# Density of states near the Fermi level and work function in films with (10-10) faces

This table gives calculated values of the density of states near the Fermi level and work function for 13 films with (10-10) faces. The calculations were carried out with revPBE in SIESTA 5.4.2. The atomic positions and cell shapes were optimized in advance with another method, PBEsol.

\begin{tabular}{lrrrr}
\hline
crystal & crystal structure & film & DOS within 0.2 eV of the Fermi level (states/eV per atom) & work function (eV) \\
\hline
AuPd(10-10) & R-3m & 4.1 Å & 0.9 & 5.157 \\
Pd2Si(10-10) & P-62m & 22.4 Å & 0.2 & 4.424 \\
Ta3Ru2N5(10-10) & – & 8 Å, Ru at the surface & 0.5 & 4.332 \\
CrTe(10-10) & NiAs type & 3.5 Å & 0.3 & 4.324 \\
AlCu(10-10) & R-3m & 5.6 Å & 0.4 & 4.108 \\
IrMo(10-10) & R-3m & 6.3 Å & 1.1 & 4.034 \\
TiMoN2(10-10) & P-3m1 & 4.9 Å & 0.6 & 3.889 \\
TaN(10-10) & – & 8 Å, Ta at the surface & 0.4 & 3.874 \\
Al2CuIr(10-10) & P6\_3mc & 7.2 Å & 0.5 & 3.819 \\
Ti3CN2(10-10) & P-3m1 & 5.2 Å & 0.5 & 3.362 \\
ZrN(10-10) & NiAs type & 11.0 Å & 0.4 & 3.330 \\
Nb2N(10-10) & P-31m & 9.1 Å & 0.7 & 3.188 \\
Mg5In(10-10) & P-62m & 19.2 Å & 0.4 & 2.846 \\
\hline
\end{tabular}

Knowing the work function of a crystal in this table does not allow a reliable guess at its density of states near the Fermi level. Although AlCu(10-10) and IrMo(10-10) are almost equal in work function, at 4.108 eV and 4.034 eV, their density of states near the Fermi level differs markedly: 0.4 states/eV per atom against 1.1 states/eV per atom.